Crystals that contain germanium: band gap and maximum zone-centre phonon frequency without LO shift

For 15 crystals that contain germanium, I ran r2SCAN calculations in the unnamed code and collected the band gap and maximum zone-centre phonon frequency without LO shift in the table below.

| crystal | band gap (eV) | max. phonon at Γ, no LO shift (cm⁻¹) |
|---|---|---|
| Ge2CO6 (C2) | 4.6 | 1071 |
| Si3Ge6SnPb2 (P31m) | 0.0 | 347 |
| Sr2SiGeN4 (I-4) | 4.0 | 861 |
| Ti2ZnGeO6 (R3) | 1.6 | 660 |
| Si6GeSn (P-42m) | 0.3 | 474 |
| GeSnO4 (Pmmm) | 1.6 | 864 |
| GeSnPb6 (P-42m) | 0.0 | 165 |
| PdRuGe (half-Heusler) | 0.0 | 251 |
| BaLiAgGeSe4 (I-4) | 1.2 | 313 |
| Sc2Ge2O7 (C2/m) | 5.1 | 1032 |
| Ti3GeO8 (P312) | 4.0 | 1034 |
| MnCo2Ge (Heusler) | 0.0 | 282 |
| BaGe2 (CdI2 type) | 0.0 | 212 |
| MgGe2TeO6 (Fm-3m) | 2.5 | 849 |
| Ag2GeO3 (Pmmn) | 0.0 | 849 |

- There is a tendency for the maximum zone-centre phonon frequency without LO shift to be higher where the band gap is larger.
- An exception to this is BaLiAgGeSe4 compared with Ag2GeO3. Its band gap is larger (1.2 eV against 0.0 eV), and still its maximum zone-centre phonon frequency without LO shift (313 cm⁻¹) is lower than that of Ag2GeO3 (849 cm⁻¹).
- GeSnPb6 sits at the low end with a maximum zone-centre phonon frequency without LO shift of 165 cm⁻¹, and Ge2CO6 at the high end with 1071 cm⁻¹.
- The 7 crystals that contain oxygen have a mean maximum zone-centre phonon frequency without LO shift of 908 cm⁻¹, against 363 cm⁻¹ for the rest.